Each of the 14 crystals of space group C2/m that contain sulfur below was calculated with rev-vdW-DF2 in CP2K, and the table gives the resulting density and volume per atom.

| crystal | density (g/cm³) | volume per atom (Å³) |
|---|---|---|
| AlWS4 | 5.1 | 18.414 |
| TiNbS4 | 3.9 | 19.015 |
| Ta2PdS6 | 6.4 | 19.173 |
| NaCu3Ru2S6 | 4.3 | 19.787 |
| Ta2SnS6 | 6.1 | 20.460 |
| TiSeS | 4.3 | 20.511 |
| HfPtS4 | 6.7 | 20.709 |
| NbSnS4 | 4.3 | 21.787 |
| ZrHfS4 | 5.0 | 22.178 |
| Nb2Sn3S10 | 4.2 | 22.573 |
| Zr4HfSn3S16 | 4.3 | 22.757 |
| HfSn2S6 | 4.9 | 23.022 |
| HfSeS | 6.8 | 23.619 |
| ZrSeS | 4.6 | 24.113 |

There is no clear connection here between the volume per atom and the density. Density equals the mean atomic mass divided by the volume per atom. With the mass in u and the volume in Å³, multiplying by 1.6605 gives the density in g/cm³. Averaged over the 3 crystals that contain niobium, the density is 4.1 g/cm³. Over the rest it is 5.3 g/cm³.